Here we collect calculated Young's modulus, density and elastic constant C44 for 13 crystals that contain lead. The calculations used PET-MAD-S 1.6 and were run in UPET.

<table>
<tr><th>crystal</th><th>structure</th><th>Young's modulus (GPa)</th><th>density (g/cm³)</th><th>C44 (GPa)</th></tr>
<tr><td>CaPbF4</td><td>R-3m</td><td>78</td><td>5.8</td><td>33.91</td></tr>
<tr><td>Si3Ge4Pb2C</td><td>R3m</td><td>52</td><td>5.8</td><td>25.60</td></tr>
<tr><td>Zn2Pb2As3P</td><td>R3m</td><td>74</td><td>6.4</td><td>24.19</td></tr>
<tr><td>MgPb2SeS2</td><td>P3m1</td><td>75</td><td>6.6</td><td>39.36</td></tr>
<tr><td>Li2WPbO6</td><td>P4/m</td><td>153</td><td>6.9</td><td>33.39</td></tr>
<tr><td>SnPb3SeS3</td><td>Pm-3m</td><td>69</td><td>7.0</td><td>15.85</td></tr>
<tr><td>Cd2PbP2</td><td>P-4m2</td><td>39</td><td>7.0</td><td>5.78</td></tr>
<tr><td>SnPb6S7</td><td>R-3m</td><td>71</td><td>7.1</td><td>42.11</td></tr>
<tr><td>Cd2PbSe3</td><td>P-3m1</td><td>70</td><td>7.4</td><td>30.79</td></tr>
<tr><td>SnPb6Te7</td><td>R-3m</td><td>52</td><td>7.7</td><td>36.35</td></tr>
<tr><td>HgPbTe2</td><td>P4/mmm</td><td>48</td><td>8.6</td><td>11.76</td></tr>
<tr><td>HgPbTe2</td><td>R-3m</td><td>16</td><td>8.7</td><td>6.08</td></tr>
<tr><td>ZrAuPb2</td><td>P4/nmm</td><td>48</td><td>12.3</td><td>17.37</td></tr>
</table>

Crystals with a higher elastic constant C44 mostly have a higher Young's modulus as well, though this is a tendency and not a strict rule. The trend does not hold for SnPb6Te7 and Zn2Pb2As3P. The elastic constant C44 is 36.35 GPa for SnPb6Te7 and 24.19 GPa for Zn2Pb2As3P, while the Young's modulus is 52 GPa and 74 GPa respectively, so the Young's modulus of SnPb6Te7 is lower. Another exception is found for SnPb6S7 and Li2WPbO6. With 42.11 GPa, SnPb6S7 has a higher elastic constant C44 than Li2WPbO6 with 33.39 GPa, while the Young's modulus of SnPb6S7 (71 GPa) is lower than that of Li2WPbO6 (153 GPa).